Calculations with UPET at the PET-MAD-S 1.6 level supply the transverse speed of sound and bulk modulus of the 13 crystals that contain indium assembled in the table.

| crystal | structure | transverse speed of sound (km/s) | bulk modulus (GPa) |
|---|---|---|---|
| CaMgInAgSe4 | I-4 | 1.497 | 43 |
| GaInBiAs | P-4m2 | 1.941 | 47 |
| Mg2InAgSe4 | I-42m | 1.832 | 47 |
| AlIn4Sb3As2 | Cm | 2.080 | 49 |
| AlGaIn2Sb2As2 | Pmm2 | 2.284 | 52 |
| La4Mg3InAg8 | Pm-3m | 0.687 | 59 |
| Ga3In2As5 | C2 | 2.509 | 59 |
| GaIn2AsP2 | Cm | 2.660 | 65 |
| Y2Al5In | I4/mmm | 3.469 | 68 |
| Al3Ga2InP6 | P31m | 3.638 | 78 |
| In6PN5 | P3m1 | 2.616 | 120 |
| ScInBiN3 | I4mm | 2.898 | 125 |
| Sc3GaIn2N6 | P2/m | 4.202 | 204 |

At one end of the range of bulk moduli stands Sc3GaIn2N6 with 204 GPa, at the other CaMgInAgSe4 with 43 GPa. The data suggest that the transverse speed of sound is generally higher in crystals whose bulk modulus is higher. One departure from the trend concerns La4Mg3InAg8 and GaInBiAs. Although the bulk modulus of La4Mg3InAg8 is higher, at 59 GPa compared with 47 GPa, its transverse speed of sound is lower, 0.687 km/s against 1.941 km/s. A similar exception appears for In6PN5 and Y2Al5In. Here In6PN5 shows the higher bulk modulus (120 GPa versus 68 GPa), and yet the transverse speed of sound of In6PN5, 2.616 km/s, is lower than the 3.469 km/s obtained for Y2Al5In. A mean bulk modulus of 150 GPa is found for the 3 crystals that contain nitrogen, whereas the others reach an average of 57 GPa.